## Minimum direct gaps for crystals that contain rubidium

We calculated the minimum direct gaps of 13 crystals that contain rubidium with PBEsol, using FLEUR. The values are collected below. Before these calculations, all structures had been relaxed with r2SCAN. Mean atomic masses come directly from the formulas, not from the calculations.

\begin{tabular}{lrr}
\hline
crystal & minimum direct gap (eV) & mean atomic mass (u) \\
\hline
Rb2KAlF6 (Fm-3m) & 6.61 & 35 \\
RbKCa2F6 (Fm-3m) & 6.30 & 32 \\
RbF (rock salt) & 5.68 & 52 \\
RbCl (rock salt) & 4.81 & 60 \\
Rb2KAsF6 (Fm-3m) & 4.49 & 40 \\
Rb3ScCl6 (Fm-3m) & 4.08 & 51 \\
Rb2ZrCl6 (Fm-3m) & 3.51 & 53 \\
RbCdBr3 (P6\_3mc) & 2.68 & 88 \\
Rb2TeBr6 (Fm-3m) & 2.18 & 86 \\
Rb2Se (antifluorite) & 2.06 & 83 \\
Rb2AgSbBr6 (Fm-3m) & 1.85 & 88 \\
RbPbBr3 (cubic perovskite) & 1.56 & 106 \\
RbGeI3 (cubic perovskite) & 0.45 & 108 \\
\hline
\end{tabular}

Crystals with a larger minimum direct gap mostly have a lower mean atomic mass. RbF and Rb2KAsF6 break the pattern. RbF has the larger minimum direct gap, 5.68 eV to 4.49 eV, but its mean atomic mass is higher, 52 u to 40 u. The largest minimum direct gap in the table belongs to Rb2KAlF6 (6.61 eV), the smallest to RbGeI3 (0.45 eV). Among the 4 crystals that contain fluorine, the minimum direct gap averages 5.77 eV. The other crystals average 2.58 eV.